## A table of formation energy and effective electron mass for crystals that contain rhenium

We used GPAW with PBEsol to calculate the formation energy and effective electron mass of 6 crystals that contain rhenium, and the table summarizes what came out.

\begin{tabular}{lrrr}
\hline
crystal & structure & formation energy (eV/atom) & electron mass (mₑ) \\
\hline
BaNaRePbO6 & F-43m & -1.902 & 0.83 \\
AuReO4 & I4\_1/a & -0.985 & 0.54 \\
BaReF6 & R-3m & -2.770 & 3.55 \\
Ca3ReH7 & P6\_3/mmc & -0.517 & 0.92 \\
AgReO4 & I4\_1/a & -1.256 & 0.94 \\
CaReH9 & P6\_3/mmc & -0.281 & 1.59 \\
\hline
\end{tabular}

Across this set, knowing the formation energy of a crystal says little about its effective electron mass.